**The elastic constant C13, formation energy, elastic constant C33 and elastic constant C12 of crystals of space group R3m that contain carbon**

For each of 18 crystals of space group R3m that contain carbon, the table gives the elastic constant C13, formation energy, elastic constant C33 and elastic constant C12, computed with PET-MAD-S 1.6 using the UPET code.

| crystal | C13 (GPa) | formation energy (eV/atom) | C33 (GPa) | C12 (GPa) |
|---|---|---|---|---|
| GePb5C2 | 25.43 | 0.79 | 66.2 | 30.1 |
| TaSi4Ge4C | 68.67 | 0.33 | 184.2 | 44.3 |
| Si7Ge3C4 | 84.19 | 0.28 | 321.2 | 52.4 |
| Si4Ge3SnC8 | 52.49 | 0.12 | 461.7 | 91.8 |
| SrTa3C6 | 126.12 | -0.02 | 214.3 | 149.8 |
| Zr2Si3C5 | 95.12 | -0.09 | 346.5 | 74.1 |
| Si8GeSnC10 | 57.77 | -0.09 | 486.4 | 102.0 |
| NbSi4C5 | 77.97 | -0.19 | 476.4 | 102.5 |
| TiVWC | 135.30 | -0.29 | 336.6 | 136.1 |
| TaWCN | 217.35 | -0.44 | 422.3 | 226.3 |
| TiAlWC | 110.65 | -0.46 | 293.1 | 48.4 |
| Ta2NbWC4 | 213.97 | -0.49 | 414.6 | 165.7 |
| TaNb3WC5 | 205.52 | -0.53 | 387.4 | 161.1 |
| Ti2V2WC5 | 160.56 | -0.64 | 449.3 | 127.2 |
| HfNbSiC | 130.17 | -0.67 | 266.5 | 94.5 |
| TiNbGeC | 99.80 | -0.72 | 220.3 | 89.2 |
| Ti4VC2N3 | 166.55 | -1.50 | 427.9 | 142.6 |
| ZrHf4CN4 | 148.00 | -1.80 | 360.9 | 113.8 |

A higher formation energy tends to go with a lower elastic constant C13 in this table. The comparison of TaWCN with TiNbGeC goes against the trend. With -0.44 eV/atom to -0.72 eV/atom, TaWCN has the higher formation energy, but with 217.35 GPa to 99.80 GPa, its elastic constant C13 is the higher of the two. GePb5C2 has the highest formation energy in the table, 0.79 eV/atom, and ZrHf4CN4 the lowest formation energy, -1.80 eV/atom. The 3 crystals that contain nitrogen have a mean formation energy of -1.25 eV/atom, against -0.18 eV/atom for the rest.